Calculated with PBEsol in the unnamed code, the elastic constant C13 and minimum optical phonon frequency of 10 crystals that contain tin are collected in the table below.

```
crystal    structure  C13 (GPa)  min. optical phonon at Γ (cm⁻¹)
ZrHfSn         P-62m       93.0                               68
Ti2GeSnO6     P4/mmm      125.2                             -220
YTiSn         P4/nmm       50.2                               84
InNiAuSn        P3m1       82.7                              102
GeSnS2          R-3m       50.4                              -63
CoCuSn2        P-3m1       81.4                              136
Si14SnC        P-42m       66.9                               72
Ge5SnN8         R-3m       87.4                              121
GeSn4Te5          I4       -0.4                               29
Hf2SiSnO8      I-4m2      143.0                               53
```

The minimum optical phonon frequency ranges from -220 cm⁻¹ for Ti2GeSnO6 to 136 cm⁻¹ for CoCuSn2. No clear link between the elastic constant C13 and the minimum optical phonon frequency appears among these crystals. On average, the minimum optical phonon frequency is -33 cm⁻¹ for the 4 crystals that contain germanium and 86 cm⁻¹ for the rest. Although the elastic constant C13 of YTiSn (50.2 GPa) is close to that of GeSnS2 (50.4 GPa), the minimum optical phonon frequencies are clearly apart, 84 cm⁻¹ and -63 cm⁻¹. Negative entries in the phonon table stand for imaginary frequencies. Where one appears, the structure is not stable in the form considered.